The table lists the calculated c-axis phonon-limited resistivity at 300 K and density of states near the Fermi level of 11 crystals of space group P4/mmm that contain molybdenum, obtained with r2SCAN in the unnamed plane-wave code.

| crystal | c-axis phonon-limited resistivity at 300 K (μΩ cm) | DOS within 0.2 eV of the Fermi level (states/eV per atom) |
|---|---|---|
| Ti3Rh2Mo | 44 | 0.6 |
| Ti2GaMo | 36 | 0.6 |
| Ti2RuMo | 13 | 0.8 |
| Ta3Mo | 12 | 1.1 |
| WMo2 | 7 | 0.5 |
| TaNb2Mo3 | 6 | 0.6 |
| TaW2Mo3 | 5 | 0.5 |
| TaMo2 | 5 | 0.4 |
| NbMo3 | 5 | 0.5 |
| NbWMo2 | 4 | 0.5 |
| TaW2Mo | 4 | 0.4 |

Averaged over the 3 crystals that contain titanium, the c-axis phonon-limited resistivity at 300 K is 31 μΩ cm, compared with 6 μΩ cm for the rest. A higher density of states near the Fermi level tends to go with a higher c-axis phonon-limited resistivity at 300 K. The tendency does not hold for Ta3Mo and Ti3Rh2Mo: the density of states near the Fermi level of Ta3Mo is higher (1.1 states/eV per atom against 0.6 states/eV per atom), while its c-axis phonon-limited resistivity at 300 K is lower (12 μΩ cm against 44 μΩ cm).